We look at 7 crystals of space group I-4m2. Their estimated Vickers hardness and Poisson's ratio were calculated with PBE. The code was VASP.

```
crystal,estimated Vickers hardness (GPa),Poisson's ratio
Si4GeC5,26.8,0.1628
Si2Sn,6.5,0.2276
AlGa2As2P,6.5,0.2361
AlGa2Sb3,4.4,0.2399
In3AsP2,4.4,0.2773
In5As2P3,4.3,0.2778
In5Sb3As2,3.2,0.2810
```

Crystals with a higher estimated Vickers hardness mostly have a lower Poisson's ratio. The Poisson's ratio ranges from 0.1628 for Si4GeC5 to 0.2810 for In5Sb3As2. Group the crystals. 3 of them contain indium, with a mean Poisson's ratio of 0.2787. The others give a mean of 0.2166.